We worked through 15 point defects in crystals that contain indium in Quantum ESPRESSO, computing the outward shift of the neighbours, defect formation energy and maximum gap near the Fermi level of each with PBE, and the results went into the table below.

| crystal | crystal structure | defect | mean outward shift of neighbours (Å) | defect formation energy (eV) | max. gap near the Fermi level (eV) |
|---|---|---|---|---|---|
| AlGa2In3N6 | P3m1 | N vacancy (site 2 of 6), cell of 35 atoms | −0.077 | 1.055 | 0.611 |
| GaIn3As4 | P-43m | As-on-Ga antisite, cell of 32 atoms | 0.111 | 1.651 | 0.348 |
| YSc2InN4 | C2/m | In vacancy, cell of 31 atoms | 0.139 | 4.145 | 1.163 |
| Al2GaInO6 | Cm | Ga-on-Al antisite (4-fold site), cell of 30 atoms | 0.070 | 2.710 | 2.460 |
| GaInP2 | R3m | Ga-on-In antisite, cell of 28 atoms | −0.139 | −0.473 | 0.577 |
| AlIn5N6 | P3m1 | N vacancy (site 1 of 6), cell of 35 atoms | 0.170 | 2.481 | 0.306 |
| GaInO3 | R32 | Ga-on-In antisite, cell of 40 atoms | −0.113 | −0.590 | 1.420 |
| ScInN2 | R-3m | N vacancy, +2% biaxial strain in the (0001) plane, cell of 27 atoms | 0.031 | 2.461 | 1.386 |
| Y3Sc4InN8 | Pm | Y-on-Sc antisite (site 3 of 4), cell of 32 atoms | 0.064 | 0.434 | 0.501 |
| AlIn3P4 | Pmm2 | Al-on-In antisite (site 1 of 2), cell of 32 atoms | −0.152 | −0.730 | 1.002 |
| GaIn5P6 | P3m1 | Ga-on-In antisite (site 3 of 5), cell of 36 atoms | −0.137 | −0.291 | 0.359 |
| Al3InN4 | Pm-3m | Al vacancy, cell of 31 atoms | 0.192 | 4.946 | 2.392 |
| YSc6InN8 | Cmmm | In-on-Sc antisite (site 2 of 3), cell of 32 atoms | 0.061 | 4.655 | 0.652 |
| InAlN2 | P3m1 | Al vacancy, cell of 35 atoms | 0.388 | 8.148 | 0.568 |
| Al2GaInN4 | Cm | Ga vacancy (site 1 of 2), cell of 31 atoms | 0.263 | 6.634 | 0.632 |

There was a rough trend: a higher defect formation energy tended to come with a larger outward shift of the neighbours. An exception we marked was the In-on-Sc antisite in YSc6InN8. Its defect formation energy of 4.655 eV was higher than the 1.651 eV of the As-on-Ga antisite in GaIn3As4, but its outward shift of the neighbours of 0.061 Å came out smaller than the 0.111 Å of the As-on-Ga antisite in GaIn3As4. Averaged over the 3 crystals that contain phosphorus, the outward shift of the neighbours came to −0.143 Å, and over the rest to 0.108 Å.

We treated the defects as neutral. Their energies assumed that atoms were exchanged with the pure elements.